Calculated band gaps of crystals that contain gallium

The band gaps given below for 14 crystals that contain gallium were obtained from RPBE calculations performed with SIESTA 5.4.2. The structures employed here were taken from earlier relaxations performed with PBEsol. The mean atomic mass listed in the table is not a calculated quantity but follows directly from the chemical formula.

```
crystal	mean atomic mass (u)	band gap (eV)
Ti6GaAs (P-6m2)	53.98	0.00
YAl2GaO6 (Cm)	30.86	3.33
ScGaN2 (P-3m1)	35.67	0.60
GaPt3 (Cu3Au type)	163.74	0.00
AlGaIn4Sb6 (P3m1)	107.21	0.00
Ga3Ir (P4_2/mnm)	100.35	0.00
AlGa2SbAs2 (Imm2)	73.01	0.68
Ga2InBN4 (Cm)	40.14	1.42
Al2GaInO6 (Cm)	33.45	2.70
AlGa2N3 (P3m1)	34.74	2.59
Sc3Ta3AlGaN2 (Amm2)	80.24	0.00
Ga2Sn (P6_3/mmc)	86.05	0.00
GaInN2 (P3m1)	53.14	0.50
YAl2GaO6 (Pm)	30.86	2.28
```

A mean band gap of 2.77 eV is found for the 3 crystals that contain oxygen, and a mean of 0.53 eV for all others. As a rule, though not in every case, the mean atomic mass is lower for crystals whose band gap is larger. AlGa2SbAs2 and GaInN2 provide a counterexample. The band gap of AlGa2SbAs2 is larger (0.68 eV against 0.50 eV), but the mean atomic mass of AlGa2SbAs2 is higher (73.01 u against 53.14 u).